### Gap between filled and empty levels, maximum atomic spin moment and distance to the site's neighbours of manganese-doped crystals

Using the unnamed code and r2SCAN, we calculated the gap between filled and empty levels, maximum atomic spin moment and distance to the site's neighbours of 7 manganese-doped crystals, and the table that follows lists them for each crystal.

| crystal | crystal structure | defect | gap between filled and empty levels (eV) | max. spin moment of an atom (μB) | mean distance to neighbours (Å) |
|---|---|---|---|---|---|
| ZnTe | zinc blende | Mn-doped, cell of 32 atoms | 1.7 | 4.48 | 2.714 |
| CdSe | wurtzite | Mn-doped, cell of 36 atoms | 1.0 | 4.46 | 2.553 |
| CdSiP2 | I-42d | Mn-doped, cell of 40 atoms | 1.4 | 4.26 | 2.472 |
| RuS2 | Pnnm | Mn-doped, cell of 24 atoms | 0.6 | 1.22 | 2.309 |
| InGaZnO4 | R3m | Mn-doped, cell of 49 atoms | 0.8 | 3.57 | 2.073 |
| InN | wurtzite | Mn-doped, cell of 36 atoms | 0.0 | 3.43 | 1.998 |
| SiC | zinc blende | Mn-doped, cell of 32 atoms | 0.0 | 2.78 | 1.964 |

There is a general tendency in the table for the distance to the site's neighbours to increase as the gap between filled and empty levels increases. Not every pair follows the trend. Compare Mn-doped CdSiP2 and Mn-doped CdSe: the gap between filled and empty levels is 1.4 eV for Mn-doped CdSiP2 and 1.0 eV for Mn-doped CdSe, while the distance to the site's neighbours is 2.472 Å and 2.553 Å, so here the distance to the site's neighbours is smaller for the crystal whose gap between filled and empty levels is larger. As for the distance to the site's neighbours, the two ends of the range are marked by Mn-doped ZnTe with 2.714 Å and by Mn-doped SiC with 1.964 Å.